**Results for crystals of space group P3m1: minimum direct gap, density and volume per atom**

The minimum direct gap, density and volume per atom of 10 crystals of space group P3m1 are listed below. They were computed with the unnamed code, using r2SCAN.

```
crystal    minimum direct gap (eV)  density (g/cm³)  volume per atom (Å³)
NaLiO2                        2.55            2.494                 10.31
AlInP2                        2.05            3.672                 23.03
MgZnTe2                       1.83            4.593                 31.17
AlBPN                         1.66            2.995                 11.47
AlGaIn2P4                     1.14            4.060                 23.02
Al5GaSb6                      1.03            4.407                 29.37
Al2GaSb3                      0.88            4.624                 29.27
MgCd2O3                       0.69            5.577                 14.74
CuAgCl2                       0.62            4.535                 22.18
HgPbTeSe                      0.56            6.707                 38.03
```

Of all crystals in the table, NaLiO2 has the largest minimum direct gap, at 2.55 eV. The smallest minimum direct gap belongs to HgPbTeSe, at 0.56 eV. In most cases, a higher density goes with a smaller minimum direct gap. MgZnTe2 does not fit the pattern when set beside AlGaIn2P4. Its density is higher (4.593 g/cm³ against 4.060 g/cm³). Its minimum direct gap is larger (1.83 eV against 1.14 eV). MgZnTe2 and Al2GaSb3 are close in density (4.593 g/cm³, 4.624 g/cm³). They differ clearly in minimum direct gap (1.83 eV, 0.88 eV).